## Calculated mean nearest-neighbour distance and band gap of crystals of space group Pm that contain oxygen

The table lists the mean nearest-neighbour distance and band gap of 11 crystals of space group Pm that contain oxygen. All values were calculated with r2SCAN in VASP.

| crystal | mean nearest-neighbour distance (Å) | band gap (eV) |
|---|---|---|
| HfSi2GeO8 | 1.8322 | 2.6 |
| TaNb3O10 | 1.8513 | 3.1 |
| Ti2WSiO8 | 1.8605 | 0.0 |
| SiGe2SnO8 | 1.8611 | 2.6 |
| MgCdGe2O4 | 1.9183 | 1.4 |
| WPbO5 | 1.9204 | 1.2 |
| Ti2NbWO8 | 1.9553 | 0.0 |
| CsRb3As4O8 | 2.0335 | 4.2 |
| Mg2ZnCdS2O2 | 2.0995 | 1.9 |
| Hf2TiSnC2O2 | 2.1050 | 0.0 |
| Y7InO12 | 2.2298 | 3.5 |

Among these crystals, Y7InO12 has the largest mean nearest-neighbour distance (2.2298 Å) and HfSi2GeO8 the smallest mean nearest-neighbour distance (1.8322 Å). The mean nearest-neighbour distance does not follow the band gap in any consistent way here.